# Computed values of defect formation energy, outward shift of the neighbours and maximum shift of a host atom for point defects in crystals that contain niobium

For 8 point defects in crystals that contain niobium, the defect formation energy, outward shift of the neighbours and maximum shift of a host atom were computed at the PBEsol level with the unnamed code. The results are collected in the table.

| crystal | crystal structure | defect | defect formation energy (eV) | mean outward shift of neighbours (Å) | max. shift of a host atom (Å) |
|---|---|---|---|---|---|
| TiNbB2 | Amm2 | Nb vacancy, cell of 27 atoms | 5.33 | 0.03 | 0.10 |
| NbWSi2C4 | P3m1 | W vacancy, cell of 31 atoms | 2.61 | 0.10 | 0.14 |
| Nb2V2CN3 | Imm2 | N vacancy (next to 3 Nb and 3 V), cell of 31 atoms | 3.48 | 0.03 | 0.10 |
| TiTa2NbCo8 | P3m1 | Nb-on-Ta antisite (next to 12 Co, 1 Nb and 3 Ti), cell of 36 atoms | 0.18 | 0.00 | 0.02 |
| Nb10Si6C | P-31m | Nb vacancy (site 2 of 3), cell of 33 atoms | 1.93 | -0.11 | 0.12 |
| HfTi2NbO8 | Cmm2 | Ti vacancy (site 2 of 2), cell of 23 atoms | 9.33 | 0.17 | 0.27 |
| TaNbW2 | P2/m | Nb-on-W antisite, cell of 32 atoms | 0.16 | 0.02 | 0.03 |
| Ti3NbSi3Ge | Pm | Ge-on-Si antisite (site 3 of 3), cell of 32 atoms | 0.26 | 0.03 | 0.07 |

Where the defect formation energy is higher, the outward shift of the neighbours is, as a rule, larger too. Against this trend, the outward shift of the neighbours of the Nb vacancy in TiNbB2 (0.03 Å) is smaller than that of the W vacancy in NbWSi2C4 (0.10 Å), even though the defect formation energy of the Nb vacancy in TiNbB2 (5.33 eV) is higher than that of the W vacancy in NbWSi2C4 (2.61 eV). The tendency is likewise not followed by the Nb vacancy in Nb10Si6C and the Nb-on-W antisite in TaNbW2. The higher defect formation energy is found for the Nb vacancy in Nb10Si6C (1.93 eV, compared with 0.16 eV for the Nb-on-W antisite in TaNbW2), while the outward shift of the neighbours of the Nb vacancy in Nb10Si6C, -0.11 Å, is smaller than that of the Nb-on-W antisite in TaNbW2, 0.02 Å. The outward shift of the neighbours ranges from -0.11 Å for the Nb vacancy in Nb10Si6C to 0.17 Å for the Ti vacancy in HfTi2NbO8. The defects are taken as neutral, and their energies refer to atoms exchanged with the pure elements.